For 11 crystals of space group R-3m that contain carbon, the maximum zone-centre phonon frequency without LO shift, c-axis phonon-limited resistivity at 300 K and lattice parameter a below were computed with PBEsol using the unnamed code.

```
crystal  max. phonon at Γ, no LO shift (cm⁻¹)  c-axis phonon-limited resistivity at 300 K (μΩ cm)  a (Å)
Ti2CN                                  712.75                                               12.21   3.00
TiTaC2                                 728.18                                               13.69   3.09
TaNbC2                                 672.32                                               19.30   3.14
V2GaC                                  731.65                                               20.18   2.90
TiVC2                                  745.42                                               21.14   2.97
ZrVC2                                  691.50                                               27.72   3.11
Ti2CO                                  698.18                                               30.07   3.00
Zr2C                                   575.01                                               36.58   3.30
Ti2C                                   655.49                                               38.95   3.05
Y2C                                    395.84                                              104.90   3.56
Ti2AsC                                 597.29                                              151.57   3.18
```

The c-axis phonon-limited resistivity at 300 K is highest for Ti2AsC, at 151.57 μΩ cm, and lowest for Ti2CN, at 12.21 μΩ cm. In most pairs of crystals, the one with the higher c-axis phonon-limited resistivity at 300 K has the lower maximum zone-centre phonon frequency without LO shift. TiVC2 goes against this: its c-axis phonon-limited resistivity at 300 K is higher than that of Ti2CN (21.14 μΩ cm against 12.21 μΩ cm), yet its maximum zone-centre phonon frequency without LO shift is higher (745.42 cm⁻¹ against 712.75 cm⁻¹).